### Calculated elastic constant C13, elastic constant C12 and shear modulus for crystals that contain selenium

This entry collects elastic constant C13, elastic constant C12 and shear modulus of 19 crystals that contain selenium. We calculated everything with PET-MAD-S 1.6, using UPET 0.3.1.

\begin{tabular}{lrrrr}
\hline
crystal & structure & C13 (GPa) & C12 (GPa) & shear modulus (GPa) \\
\hline
Cu2HgSiSe4 & I-4 & 53.3 & 52 & 22.9 \\
NaSc2AgSe4 & P4/mmm & 49.5 & 40 & 44.8 \\
Be2Cd3Se4S & I-4m2 & 49.1 & 30 & 23.9 \\
Hg3PtTeSe3 & P4/mmm & 44.8 & 40 & 20.5 \\
Cd2PbSe3 & P-3m1 & 43.4 & 42 & 26.8 \\
Cd6TeSe2S3 & P4/mmm & 43.1 & 50 & 31.2 \\
Zn2Cd2SeS3 & P3m1 & 42.1 & 48 & 22.0 \\
MgCd2HgSe4 & I-42m & 41.4 & 41 & 15.6 \\
Mg3Zn3Se2S4 & P3m1 & 39.5 & 47 & 24.1 \\
SrMgSe2 & R-3m & 35.1 & 36 & 31.8 \\
MgZn4Cd3Se8 & P3m1 & 34.9 & 39 & 20.7 \\
MgSe & wurtzite & 33.5 & 38 & 17.2 \\
Hg6Se5S & P3m1 & 33.4 & 41 & 14.4 \\
SnPb3Te2Se2 & R3m & 32.5 & 23 & 20.5 \\
Be3Cd4Te6Se & R3m & 29.0 & 29 & 19.3 \\
Zn3Hg3Te5Se & P3m1 & 28.9 & 32 & 17.3 \\
Mg3Cd3Te5Se & P3m1 & 26.6 & 30 & 11.6 \\
Mg3Te2Se & P3m1 & 24.9 & 28 & 14.7 \\
LiScSeS & P-6m2 & 21.6 & 63 & 17.2 \\
\hline
\end{tabular}

The shear modulus runs from 11.6 GPa for Mg3Cd3Te5Se up to 44.8 GPa for NaSc2AgSe4. Roughly speaking, elastic constant C13 follows shear modulus: a higher shear modulus mostly goes with a higher elastic constant C13. SrMgSe2 and Hg3PtTeSe3 don't fit this. The shear modulus of SrMgSe2 is higher (31.8 GPa vs. 20.5 GPa), but its elastic constant C13 of 35.1 GPa is lower than the 44.8 GPa of Hg3PtTeSe3.